Here I collect 7 sheets that contain lead and give their mean nearest-neighbour distance, ionisation energy and energy above the bulk, each calculated with r2SCAN+D3(BJ) using VASP.

| crystal | form | mean nearest-neighbour distance (Å) | ionisation energy (eV) | energy above the bulk (J/m²) |
|---|---|---|---|---|
| ZrPbBr6 | single layer | 2.6873 | 7.263 | 0.153 |
| PbI2 | single layer | 3.2463 | 6.646 | 0.165 |
| SnPbI6 | single layer | 2.9329 | 6.451 | 0.183 |
| Ga2GePbTe2 | single layer | 2.5941 | 4.466 | 0.250 |
| HgPbTe2 | single layer | 2.8889 | 5.428 | 0.274 |
| PbO | 2 layers | 2.2277 | 4.962 | 0.355 |
| PbF4 | 2 layers | 2.0431 | 11.207 | 0.387 |

The largest mean nearest-neighbour distance in the table belongs to PbI2, at 3.2463 Å, and the smallest to PbF4, at 2.0431 Å. On the whole, the energy above the bulk is lower where the mean nearest-neighbour distance is larger, though not in every case. The tendency does not hold for SnPbI6 and ZrPbBr6. The mean nearest-neighbour distance of SnPbI6 is 2.9329 Å and that of ZrPbBr6 is 2.6873 Å, but the energy above the bulk of SnPbI6, 0.183 J/m², is higher than the 0.153 J/m² of ZrPbBr6.